### Computed values of minimum direct gaps in crystals that contain zinc

The workflow computed minimum direct gaps for 7 crystals that contain zinc. It used PW91 as the method and GPAW 26.7.0 as the program. The results are collected in the following table. The crystal structures were relaxed beforehand with PBE. The mean atomic mass is not a calculated result. It follows directly from the chemical formula.

<table>
<tr><th>crystal</th><th>mean atomic mass (u)</th><th>minimum direct gap (eV)</th></tr>
<tr><td>Li2ZnO2 (P2_1/c)</td><td>22.3</td><td>2.34</td></tr>
<tr><td>Mg3Zn2Be3S8 (C2/m)</td><td>30.4</td><td>1.83</td></tr>
<tr><td>Zn2Al3InO8 (Cm)</td><td>32.5</td><td>2.13</td></tr>
<tr><td>Zn3SeS2 (P3m1)</td><td>56.5</td><td>1.31</td></tr>
<tr><td>MgZnSe2 (P3m1)</td><td>61.9</td><td>1.51</td></tr>
<tr><td>ZnCd3S4 (Cm)</td><td>66.4</td><td>1.19</td></tr>
<tr><td>ZnTe (wurtzite)</td><td>96.5</td><td>1.07</td></tr>
</table>

The minimum direct gap ranges from 1.07 eV for ZnTe to 2.34 eV for Li2ZnO2. The data show an inverse tendency. A higher mean atomic mass generally comes with a smaller minimum direct gap. Zn2Al3InO8 and Mg3Zn2Be3S8 are an example of an exception. Although the mean atomic mass of Zn2Al3InO8 is higher, at 32.5 u against 30.4 u, its minimum direct gap is larger, at 2.13 eV against 1.83 eV.